## Results for films with (11-20) faces: minimum direct gap, surface energy and mean nearest-neighbour distance

The table lists minimum direct gap, surface energy and mean nearest-neighbour distance for 16 films with (11-20) faces, all calculated with r2SCAN in VASP 6.6.1.

| crystal | crystal structure | film | minimum direct gap (eV) | surface energy (J/m²) | mean nearest-neighbour distance (Å) |
|---|---|---|---|---|---|
| CsLuS2(11-20) | R-3m | 8.1 Å | 2.9 | 0.53 | 2.8114 |
| MgPbTeSe(11-20) | R3m | 6.4 Å | 1.0 | 0.50 | 2.7333 |
| Al2InSb3(11-20) | P3m1 | 4.4 Å | 1.7 | 0.46 | 2.6536 |
| In2SbAs(11-20) | P3m1 | 4.4 Å | 1.8 | 0.36 | 2.6428 |
| MgZn2Te3(11-20) | P3m1 | 8.7 Å | 2.5 | 0.32 | 2.6297 |
| ZnHgTeSe(11-20) | R3m | 6.4 Å | 1.5 | 0.17 | 2.5455 |
| InP(11-20) | wurtzite | 4.2 Å | 2.3 | 0.56 | 2.4837 |
| AlInSbP(11-20) | R3m | 6.5 Å | 0.8 | 0.69 | 2.4658 |
| NaS(11-20) | P6_3/mmc | 6.7 Å | 1.7 | 0.48 | 2.4372 |
| Al5As3P2(11-20) | R3m | 5.9 Å | 0.7 | 0.97 | 2.3828 |
| AlGa3InP5(11-20) | R3m | 3.9 Å | 2.4 | 0.67 | 2.3031 |
| CdSiTeC(11-20) | R3m | 3.9 Å | 1.7 | 0.41 | 2.0343 |
| ScGaN2(11-20) | P3m1 | 8.4 Å | 2.2 | 1.48 | 1.9489 |
| Al2GaN3(11-20) | P-3m1 | 8.7 Å | 0.9 | 2.91 | 1.9469 |
| YAlO3(11-20) | R-3c | 8.0 Å | 4.6 | 1.52 | 1.9270 |
| ZnSiN2(11-20) | P3m1 | 4.6 Å | 1.4 | 1.51 | 1.7480 |

In mean nearest-neighbour distance, the table spanned 1.7480 Å (ZnSiN2(11-20)) to 2.8114 Å (CsLuS2(11-20)). In most pairs of crystals, the one with the higher surface energy had the smaller mean nearest-neighbour distance. Against this tendency, CsLuS2(11-20) had a higher surface energy than ZnHgTeSe(11-20) (0.53 J/m² and 0.17 J/m²) but a larger mean nearest-neighbour distance (2.8114 Å and 2.5455 Å).